Here we compare 10 crystals that contain cobalt. For each one the table gives the maximum atomic spin moment, formation energy and degree of spin polarisation near the Fermi level. The values come from optB86b-vdW calculations in VASP 6.6.1.

\begin{tabular}{lrrrr}
\hline
crystal & structure & max. spin moment of an atom (μB) & formation energy (eV/atom) & degree of spin polarisation (\%) \\
\hline
Co2SiGe & P2\_1/m & 0.296 & -0.37 & 11 \\
Co2NiSn & P4/mmm & 1.007 & 0.01 & 77 \\
InCoAgPd & P3m1 & 1.373 & 0.17 & 51 \\
CoRu2 & Fmmm & 1.587 & 0.47 & 14 \\
CoCu & WC type & 1.591 & 0.16 & 68 \\
Co2Ni & P4/nmm & 1.646 & 0.00 & 73 \\
Mn3GaCo3Si & P4mm & 2.050 & -0.17 & 1 \\
FeCo2Pt & P2/m & 2.677 & -0.03 & 61 \\
FeCo2Pd & P2/m & 2.717 & 0.07 & 69 \\
Cr2TlCo & Heusler & 2.788 & 0.75 & 52 \\
\hline
\end{tabular}

Compare the maximum atomic spin moment with the formation energy. No clear trend links them in this set.